This step of the workflow collects the maximum shift of a host atom, defect formation energy and outward shift of the neighbours of 16 magnesium vacancies, each calculated with PET-MAD-S 1.6 using UPET 0.3.1.

```
crystal    crystal structure                                                                 defect  max. shift of a host atom (Å)  defect formation energy (eV)  mean outward shift of neighbours (Å)
Mg6GaSb                 Pmm2                             Mg vacancy (site 4 of 4), cell of 31 atoms                           0.41                           0.1                                  −0.1
MgTe               rock salt                                           Mg vacancy, cell of 53 atoms                           0.08                           0.6                                   0.1
MgAg2                   C2/m                                           Mg vacancy, cell of 35 atoms                           0.10                           0.9                                   0.0
MgAgSb                 I-4m2  Mg vacancy, +1.2% biaxial strain in the (001) plane, cell of 23 atoms                           0.10                           1.0                                  −0.1
MgCu2            cubic Laves                                           Mg vacancy, cell of 23 atoms                           0.22                           1.4                                   0.0
LiMg3Ag4               Im-3m                                           Mg vacancy, cell of 31 atoms                           0.10                           1.6                                  −0.1
LuMg               CsCl type                                           Mg vacancy, cell of 31 atoms                           0.10                           1.6                                  −0.1
MgSc               CsCl type                                           Mg vacancy, cell of 31 atoms                           0.09                           1.6                                  −0.1
MgAu               CsCl type                                           Mg vacancy, cell of 31 atoms                           0.07                           1.7                                  −0.1
MgHf                    R-3m                                           Mg vacancy, cell of 31 atoms                           0.04                           1.8                                   0.0
Mg3Cu3As4              P-43m                                           Mg vacancy, cell of 39 atoms                           1.08                           2.0                                  −0.2
MgPtSb          half-Heusler                                           Mg vacancy, cell of 23 atoms                           0.06                           2.6                                   0.0
MgZnTe2                 P3m1                                           Mg vacancy, cell of 35 atoms                           0.27                           3.5                                  −0.2
MgRh               CsCl type                                           Mg vacancy, cell of 31 atoms                           0.08                           3.5                                  −0.1
MgPb2SeS2               Immm                                           Mg vacancy, cell of 29 atoms                           0.28                           3.7                                   0.3
MgGeN2                  R-3m                                           Mg vacancy, cell of 27 atoms                           0.08                           4.9                                   0.1
```

Of the crystals in the table, the Mg vacancy in MgGeN2 has the highest defect formation energy, at 4.9 eV, and the Mg vacancy in Mg6GaSb has the lowest, at 0.1 eV. There is no clear connection here between the defect formation energy and the maximum shift of a host atom. Each defect is treated as neutral, and its energy is taken with the pure elements as the source and destination of the exchanged atoms.